# Results table: maximum zone-centre phonon frequency without LO shift, minimum optical phonon frequency and minimum direct gap of crystals that contain chlorine

Below are 15 crystals that contain chlorine with their maximum zone-centre phonon frequency without LO shift, minimum optical phonon frequency and minimum direct gap, as calculated using VASP with PBEsol.

| crystal | structure | max. phonon at Γ, no LO shift (cm⁻¹) | min. optical phonon at Γ (cm⁻¹) | minimum direct gap (eV) |
|---|---|---|---|---|
| BaSrNCl | R3m | 378 | 81.9 | 1.46 |
| BaHCl | P6_3/mmc | 911 | 69.9 | 3.31 |
| KHCl2 | I4/mcm | 991 | 57.3 | 5.47 |
| LaBi2ClO4 | P4/mmm | 506 | 51.9 | 1.49 |
| Cs2TiBr3Cl3 | R3m | 318 | 40.0 | 1.71 |
| CsAuCl3 | I4/mmm | 335 | 37.6 | 0.61 |
| Ag4BN2Cl | P4/mmm | 1453 | 37.0 | 0.19 |
| CsAgCl2 | P4/nmm | 229 | 30.6 | 2.50 |
| Cu4I3Cl | Cm | 207 | 30.4 | 0.77 |
| Rb3Sb2Cl9 | P321 | 299 | −31.0 | 2.36 |
| PbBrCl | P4/nmm | 179 | −62.0 | 2.66 |
| K2CdPbCl6 | P4/mmm | 271 | −63.0 | 2.32 |
| LiInCl4 | R-3m | 332 | −88.4 | 2.45 |
| NaTlCl3 | Fm-3m | 230 | −91.2 | 1.22 |
| NaCdCl3 | cubic perovskite | 267 | −94.8 | 2.62 |

Crystals with a higher maximum zone-centre phonon frequency without LO shift mostly have a higher minimum optical phonon frequency as well, though not in every case. One exception: LiInCl4 has the higher maximum zone-centre phonon frequency without LO shift (332 cm⁻¹ against 229 cm⁻¹ for CsAgCl2), yet its minimum optical phonon frequency (−88.4 cm⁻¹) is lower than that of CsAgCl2 (30.6 cm⁻¹). For CsAuCl3 and LiInCl4, maximum zone-centre phonon frequency without LO shift is almost identical at 335 cm⁻¹ and 332 cm⁻¹, whereas minimum optical phonon frequency differs clearly, at 37.6 cm⁻¹ and −88.4 cm⁻¹. Of all entries, BaSrNCl has the highest minimum optical phonon frequency at 81.9 cm⁻¹, while NaCdCl3 has the lowest at −94.8 cm⁻¹.

Reading the table: phonon frequencies listed as negative are imaginary frequencies. Where one appears, the structure is not stable in this form.